Calculations with PBEsol in CP2K 2026.2 gave the defect formation energy and maximum gap near the Fermi level listed here for 10 point defects in crystals that contain silicon.

| crystal | crystal structure | defect | defect formation energy (eV) | max. gap near the Fermi level (eV) |
|---|---|---|---|---|
| SiGe3 | R3m | Si-on-Ge antisite (next to 3 Ge and 1 Si), cell of 28 atoms | -0.1 | 0.3 |
| Si2Ge2Sn | Cm | Si-on-Ge antisite (next to 3 Si and 1 Sn), cell of 30 atoms | 0.0 | 0.2 |
| Si2Ge5 | C2/m | Ge-on-Si antisite (next to 4 Ge), cell of 28 atoms | 0.1 | 0.4 |
| SiGe | C2/m | Li interstitial, cell of 33 atoms | 0.2 | 0.4 |
| ZnCdSiO4 | I2_12_12_1 | Si-on-Cd antisite, cell of 28 atoms | 0.6 | 1.1 |
| SiO2 | P1 | O vacancy (site 5 of 8), cell of 23 atoms | 1.3 | 4.8 |
| SrCaSi | Pnma | Ca interstitial, cell of 25 atoms | 2.7 | 0.4 |
| HfSiC2 | R3m | C-on-Si antisite, cell of 28 atoms | 5.2 | 0.9 |
| Si5GeN8 | Pm | Ge interstitial, cell of 29 atoms | 5.3 | 2.5 |
| Li2SiO3 | Cmc2_1 | O vacancy (4-fold site), cell of 35 atoms | 5.6 | 3.9 |

The highest defect formation energy in the table belongs to the O vacancy in Li2SiO3, at 5.6 eV, and the lowest to the Si-on-Ge antisite in SiGe3, at -0.1 eV. The defect formation energy and the maximum gap near the Fermi level tend to rise together: a higher defect formation energy usually goes with a larger maximum gap near the Fermi level. Compare the Ca interstitial in SrCaSi and the Si-on-Cd antisite in ZnCdSiO4: the defect formation energy is 2.7 eV for the Ca interstitial in SrCaSi and 0.6 eV for the Si-on-Cd antisite in ZnCdSiO4, while the maximum gap near the Fermi level is 0.4 eV and 1.1 eV. So the crystal with the higher defect formation energy here has the smaller maximum gap near the Fermi level.

Only neutral defects are considered. Atoms removed or added are exchanged with the pure elements.